# Computed work function and mean nearest-neighbour distance for a set of films with (11-20) faces

All entries in the table below, the work function and mean nearest-neighbour distance of 15 films with (11-20) faces, are results of calculations with LDA performed in SIESTA 5.4.2.

```
crystal            crystal structure    film  work function (eV)  mean nearest-neighbour distance (Å)
NiS(11-20)                 NiAs type   6.8 Å                 5.3                               2.2055
ZnSnN2(11-20)                  P-6m2   3.6 Å                 4.7                               2.0301
Cd2NF(11-20)                    R-3m   5.2 Å                 4.7                               2.2390
CoCu(11-20)                  WC type   8.6 Å                 4.6                               2.3411
GeSnSb2(11-20)                   R3m   9.7 Å                 4.6                               2.7296
CoNi(11-20)                  WC type   6.1 Å                 4.5                               2.3392
VGe2Sb(11-20)                    R3m   5.5 Å                 4.4                               2.5023
Bi(11-20)                       R-3m  11.3 Å                 4.3                               2.9825
Zr2AuIrSn2(11-20)                R3m   6.8 Å                 4.3                               2.6719
InAg(11-20)                  WC type   9.5 Å                 4.1                               2.7954
NbVC(11-20)                     P3m1   7.6 Å                 3.3                               2.0083
Ti(11-20)                        hcp   4.3 Å                 2.9                               2.6596
Ti2C(11-20)                     R-3m   6.2 Å                 2.8                               2.0274
SrZrO2(11-20)                    R3m   3.6 Å                 1.5                               2.1257
BaHfO2(11-20)                    R3m   7.3 Å                 1.4                               2.1129
```

In this table, the mean nearest-neighbour distance and the work function show no clear relation to each other.